## Calculated band gaps for crystals of three elements

We take 9 crystals of three elements and compare their band gaps, calculated with revPBE using GPAW 26.7.0. Structure relaxation was done first, with PBEsol, and the values here build on those structures. Unlike the other columns, the mean atomic mass is fixed by the formula rather than calculated.

| crystal | band gap (eV) | mean atomic mass (u) |
|---|---|---|
| Al4AuPt (Cccm) | 0.0 | 83.33 |
| Fe2CoNi (P4/mmm) | 0.0 | 57.33 |
| ZrCo2Si2 (I4/mmm) | 0.0 | 53.05 |
| Co3PdSi8 (Pmmm) | 0.0 | 42.32 |
| CuScO2 (P6_3/mmc) | 2.4 | 35.12 |
| Mg2ZnS3 (P-3m1) | 1.7 | 35.03 |
| V2CdO6 (C2/m) | 2.2 | 34.48 |
| ZrSi2O6 (C222) | 5.3 | 27.04 |
| Li4SeS (P4/mmm) | 4.0 | 23.13 |

Averaged over the 3 crystals that contain cobalt, the band gap is 0.0 eV, against 2.6 eV for the rest. A higher mean atomic mass usually comes with a smaller band gap here, with some exceptions. Compare CuScO2 and Mg2ZnS3. The mean atomic mass of CuScO2 is higher (35.12 u against 35.03 u), but its band gap is larger (2.4 eV against 1.7 eV). Band gaps from revPBE are usually smaller than measured ones.